### Computed change in volume per atom, maximum gap near the Fermi level and distance to the site's neighbours, point defects in crystals that contain indium

I ran HSE06 calculations in the unnamed plane-wave code for 12 point defects in crystals that contain indium and collected their change in volume per atom, maximum gap near the Fermi level and distance to the site's neighbours in the table below.

```
crystal,crystal structure,defect,change in volume (%),max. gap near the Fermi level (eV),mean distance to neighbours (Å)
Ba2In2O5,Ima2,"Zn-doped, cell of 36 atoms",-1.4,1.75,2.1928
In2O3,R-3c,"V-doped, cell of 40 atoms",-1.3,1.46,2.0724
In2CdO4,spinel,"Ga-doped, cell of 56 atoms",-1.2,2.54,2.0341
InSb,wurtzite,"Ge-doped, cell of 36 atoms",-1.1,0.27,2.6426
Al4In3As7,R3m,"P-doped, cell of 42 atoms",-0.5,1.48,2.4331
InP,wurtzite,"Nb-doped, cell of 36 atoms",-0.3,0.98,2.4870
InAs,wurtzite,4.17% Si,-0.1,0.38,2.5708
In3CuP2Te2,P-4m2,"Ge-doped, cell of 32 atoms",0.7,0.73,2.5918
InN,wurtzite,"Y-doped, cell of 48 atoms",0.7,0.91,2.2345
GaInTe2,I4/mcm,"Ti-doped, cell of 32 atoms",1.0,0.33,2.6180
InCuTe2,I-42d,"Br-doped, cell of 32 atoms",1.2,0.79,2.9260
CuInS2,P-4m2,"Br-doped, cell of 32 atoms",3.0,1.01,2.8250
```

I get the largest change in volume per atom for Br-doped CuInS2, at 3.0 %, and the smallest change in volume per atom for Zn-doped Ba2In2O5, at -1.4 %. Sorting by change in volume per atom roughly sorts by distance to the site's neighbours too, since larger changes in volume per atom tend to come with larger distances to the site's neighbours. I note Y-doped InN against Ge-doped InSb as an exception: the change in volume per atom is 0.7 % vs. -1.1 %, so the change in volume per atom of Y-doped InN is larger, while its distance to the site's neighbours, 2.2345 Å, is smaller than the 2.6426 Å I get for Ge-doped InSb.